## Crystals with the antifluorite structure, formation energy and mean nearest-neighbour distance from calculation

Table contents: formation energy and mean nearest-neighbour distance of 10 crystals with the antifluorite structure, from r2SCAN calculations performed with GPAW.

```
crystal,formation energy (eV/atom),mean nearest-neighbour distance (Å)
Ca2Ge,-0.7088,3.1103
Al2Co,-0.1977,2.4353
Na2Se,-1.2610,2.9403
In2Sn,0.0536,3.1033
Rb2Se,-1.2654,3.4807
Be2Si,0.2412,2.2908
Ca2Si,-0.5418,3.1035
Ca2C,0.2105,2.7162
Mg2Cd,0.0461,2.8994
Ag2Se,-0.0819,2.7705
```

Rb2Se has the largest mean nearest-neighbour distance in the table (3.4807 Å), and Be2Si has the smallest mean nearest-neighbour distance (2.2908 Å). A higher formation energy is mostly accompanied by a smaller mean nearest-neighbour distance.

For In2Sn and Al2Co the trend does not hold: In2Sn has the higher formation energy (0.0536 eV/atom, -0.1977 eV/atom for Al2Co), and its mean nearest-neighbour distance of 3.1033 Å is larger than the 2.4353 Å of Al2Co. The mean nearest-neighbour distance increases steadily in the series Ca2C 2.7162 Å, Ca2Si 3.1035 Å, Ca2Ge 3.1103 Å.